The 17 crystals that contain tellurium in the table below were calculated with SevenNet-0 in SevenNet, and for each we give the Young's modulus and density.

| crystal | structure | Young's modulus (GPa) | density (g/cm³) |
|---|---|---|---|
| Hg2TeSe | P4/mmm | 29 | 9.36 |
| Bi4TeSeO4 | Cmmm | 77 | 9.23 |
| Pb4Te3Se | Pmmm | 53 | 7.85 |
| SnPb3Te3Se | P4/mmm | 53 | 7.44 |
| Hg5Te3Se2 | Cm | 22 | 7.42 |
| WTeO6 | R32 | 174 | 6.60 |
| In2TeS | R-3m | 15 | 5.93 |
| Cd10Hg2Te10SeS | P1 | 27 | 5.75 |
| Ga2CuAgTe3Se | P1 | 35 | 5.64 |
| Mg2Hg2Te3Se | Pm | 29 | 5.57 |
| Sr2WTeO8 | I-4 | 66 | 5.50 |
| Sr2TeO5 | C2/c | 119 | 5.37 |
| Ge6TeSe5 | Cm | 30 | 5.25 |
| AlCuTe2 | Pmn2_1 | 42 | 5.10 |
| Li2Zn3Te4 | P-43m | 35 | 4.83 |
| Mg2ZnCd2Te5 | R3m | 31 | 4.74 |
| NaY3TeSeS3 | P-6 | 14 | 2.77 |

Hg2TeSe has the highest density in the table, at 9.36 g/cm³, and NaY3TeSeS3 has the lowest density, at 2.77 g/cm³. The density and the Young's modulus do not appear to be related in any systematic way here. Splitting the table, we find a mean density of 4.82 g/cm³ for the 3 crystals that contain sulfur and of 6.42 g/cm³ for all others.